## Table of formation energy, volume per atom and density for crystals that contain lanthanum

This table holds calculated formation energy, volume per atom and density for 19 crystals that contain lanthanum. I ran the calculations in VASP at the PBEsol level. I did not calculate the mean atomic mass. It follows directly from the formula of each crystal.

| crystal | formation energy (eV/atom) | volume per atom (Å³) | density (g/cm³) | mean atomic mass (u) |
|---|---|---|---|---|
| La3Al2RuO9 (Cmmm) | -3.00 | 11.166 | 7.1 | 47.7 |
| LaRh2Ge2 (I4/mmm) | -0.93 | 18.201 | 8.9 | 98.0 |
| Li2LaAlO4 (C2/m) | -2.54 | 12.622 | 4.0 | 30.5 |
| LaAgPb2 (P4/nmm) | -0.39 | 26.675 | 10.3 | 165.3 |
| La5Sn3I (P6_3/mcm) | -0.94 | 31.226 | 7.0 | 130.8 |
| NaLaZr2O6 (P4/mmm) | -3.25 | 13.750 | 5.3 | 44.0 |
| La2HfZnO6 (Fm-3m) | -2.99 | 12.896 | 8.0 | 61.8 |
| La4AlGa3O12 (R-3) | -2.97 | 11.472 | 7.1 | 49.2 |
| LaYAu2O4 (P-6m2) | -2.24 | 17.584 | 8.1 | 85.7 |
| La2MnAlS6 (P4/mmm) | -1.37 | 19.410 | 4.7 | 55.2 |
| La4C4SO3 (Cm) | -1.62 | 18.416 | 5.1 | 57.0 |
| LaOs3Si2 (P6/mmm) | -0.42 | 16.619 | 12.8 | 127.6 |
| La2GaPd2As (Imm2) | -1.02 | 22.332 | 7.9 | 105.9 |
| La2YSc3O9 (P3m1) | -3.45 | 12.938 | 5.5 | 43.0 |
| SrLaScO4 (I4mm) | -3.37 | 14.368 | 5.5 | 47.9 |
| La2AlGaSe6 (P4/mmm) | -1.02 | 23.613 | 6.0 | 84.8 |
| La2Co2I (P-6m2) | -0.68 | 24.152 | 7.2 | 104.5 |
| LaAl7N8 (P4/mmm) | -1.04 | 9.944 | 4.6 | 27.5 |
| La4Hf3TiO14 (R-3m) | -3.62 | 13.564 | 7.6 | 62.0 |

In this table the largest volume per atom belongs to La5Sn3I, with 31.226 Å³, and the smallest volume per atom to LaAl7N8, with 9.944 Å³. As a rule, the mean atomic mass and the volume per atom rise together in this table, though not in every case. The tendency does not hold for LaOs3Si2 and La2AlGaSe6. The mean atomic mass of LaOs3Si2 is higher (127.6 u against 84.8 u), but its volume per atom (16.619 Å³) is smaller than that of La2AlGaSe6 (23.613 Å³). The tendency likewise fails for La2HfZnO6 and SrLaScO4. With 61.8 u, La2HfZnO6 has the higher mean atomic mass of the two (SrLaScO4: 47.9 u), and still its volume per atom of 12.896 Å³ is smaller than the 14.368 Å³ of SrLaScO4. I split the table into the 10 crystals that contain oxygen and the others. The mean volume per atom is 13.878 Å³ for the first group and 21.352 Å³ for the second.

These results say nothing about whether each crystal can be made. Some of the crystals have so far been described only on paper.